The table lists maximum gap near the Fermi level and maximum atomic spin moment for 9 point defects in crystals that contain fluorine. All values were calculated at the PBE level with FLEUR MaX-R8.1. All calculations start from structures relaxed with PBEsol.

```
crystal  crystal structure                                         defect  max. gap near the Fermi level (eV)  max. spin moment of an atom (μB)
CsCdF3    cubic perovskite                                        16.7% O                               2.702                             0.744
CaPbF4              P2_1/m                                        12.5% O                               3.168                             0.458
BaBrF               P4/nmm                                         25% Te                               3.205                             0.467
PbF2                  R-3m  25% Bi, −3% biaxial strain in the (111) plane                               3.419                             0.260
SrF2              fluorite                     In-doped, cell of 24 atoms                               3.732                             0.408
KF               rock salt                    F vacancy, cell of 31 atoms                               5.063                             0.021
CaF2              fluorite                      S-doped, cell of 24 atoms                               5.234                             0.608
Mg3ZnF8               C2/m                                       16.7% Na                               6.074                             0.218
BaSr3F8               C2/m                                       16.7% Sc                               6.625                             0.609
```

The maximum atomic spin moment does not follow the maximum gap near the Fermi level in any obvious way. Of all entries, CsCdF3 with 16.7% O has the largest maximum atomic spin moment, 0.744 μB. The F vacancy in KF has the smallest one, 0.021 μB.